# Point defects in crystals that contain hafnium: maximum gap near the Fermi level and defect formation energy

Below you will find 6 point defects in crystals that contain hafnium, together with their maximum gap near the Fermi level and defect formation energy. These numbers were calculated using ABINIT 10.8.3 and PBEsol.

```
crystal    crystal structure                                      defect  max. gap near the Fermi level (eV)  defect formation energy (eV)
ZrHf3O8                I-42m  Hf vacancy (site 2 of 2), cell of 23 atoms                                3.39                        17.029
Zr3HfO8                 Amm2  Zr vacancy (site 2 of 2), cell of 23 atoms                                3.39                        17.026
ZrHf2TiO8                 Pm  O vacancy (next to 1 Ti), cell of 23 atoms                                2.53                         5.766
Hf3Si3N8                  R3         Si-on-Hf antisite, cell of 28 atoms                                2.43                         2.308
HfTiPb2O6               P4mm  O vacancy (next to 2 Hf), cell of 29 atoms                                1.08                         5.193
HfPtSi          half-Heusler                Hf vacancy, cell of 23 atoms                                0.86                         5.342
```

The mean maximum gap near the Fermi level is 3.10 eV for the 3 crystals that contain zirconium, and 1.46 eV for those that do not. In most cases, a crystal whose defect formation energy is higher also has a larger maximum gap near the Fermi level. Not every pair follows this. The maximum gap near the Fermi level of the Hf vacancy in HfPtSi (0.86 eV) is smaller than that of the Si-on-Hf antisite in Hf3Si3N8 (2.43 eV), even though the Hf vacancy in HfPtSi has a higher defect formation energy, 5.342 eV against 2.308 eV. The defects are neutral, and their energies are for atoms exchanged with the pure elements.